# Calculated ionisation energy and electron affinity of films with (110) faces that contain fluorine

The ionisation energy and electron affinity of 9 films with (110) faces that contain fluorine were obtained from HSE06@PBE calculations run in GPAW 26.7.0, and the results are tabulated here. All crystals were taken in structures that had already been relaxed with PBEsol.

```
crystal       crystal structure                    film  ionisation energy (eV)  electron affinity (eV)
MgZnHF3(110)               Cmcm                  13.5 Å                   9.224                     2.1
Cs2SiF6(110)              Fm-3m                  12.5 Å                   9.661                     1.1
NaF(110)              rock salt                   6.6 Å                   8.114                     1.2
LiF(110)              rock salt                   9.9 Å                   8.981                     0.9
LiAlF4(110)               P-43m                   5.9 Å                  11.709                     2.6
SrF2(110)              fluorite                   6.1 Å                   8.064                     0.8
SrCaF4(110)                   –  8 Å, Ca at the surface                   8.671                     1.0
ZnF2(110)                rutile                   6.7 Å                  10.451                     4.6
BaSrF4(110)                   –  8 Å, Ba at the surface                   7.861                     0.7
```

No crystal in the table had an electron affinity above that of ZnF2(110), which was 4.6 eV, or below that of BaSrF4(110), which was 0.7 eV. Crystals with a larger electron affinity mostly had a higher ionisation energy as well. NaF(110) and LiF(110) went against this. With an electron affinity of 1.2 eV, NaF(110) exceeded LiF(110), at 0.9 eV, yet the ionisation energy of NaF(110) was 8.114 eV and thus lower than the 8.981 eV of LiF(110). Of the crystals in the table, 3 contain strontium. Their electron affinity averaged 0.8 eV, whereas the others averaged 2.1 eV.